## Computed mean nearest-neighbour distance, formation energy and Fermi velocity for crystals that contain aluminium

The mean nearest-neighbour distance, formation energy and Fermi velocity of the 11 crystals that contain aluminium in the following table are calculated values, obtained with vdW-DF-cx as implemented in VASP.

\begin{tabular}{lrrrr}
\hline
crystal & structure & mean nearest-neighbour distance (Å) & formation energy (eV/atom) & mean Fermi velocity (×10⁵ m/s) \\
\hline
AlRu & CsCl type & 2.583 & -0.61 & 5.64 \\
Al2Pt & antifluorite & 2.559 & -0.86 & 9.88 \\
AlWN2 & P3m1 & 1.897 & -0.75 & 2.41 \\
MnAl2 & fluorite & 2.536 & 0.14 & 4.26 \\
AlGaIr2 & P4/mmm & 2.606 & -0.67 & 3.39 \\
Al2Cu & antifluorite & 2.489 & -0.17 & 11.45 \\
AlGaRu2 & P4/mmm & 2.587 & -0.46 & 4.49 \\
AlGaCo2 & P4/mmm & 2.454 & -0.49 & 2.42 \\
AlGaNi2 & Heusler & 2.488 & -0.55 & 7.30 \\
AlNi & CsCl type & 2.486 & -0.67 & 7.10 \\
AlGaNi2 & P4/mmm & 2.489 & -0.55 & 7.01 \\
\hline
\end{tabular}

The values give no clear sign that the formation energy depends on the mean nearest-neighbour distance here. Al2Cu and AlNi have nearly the same mean nearest-neighbour distance, 2.489 Å and 2.486 Å, but clearly different values of the formation energy, -0.17 eV/atom and -0.67 eV/atom.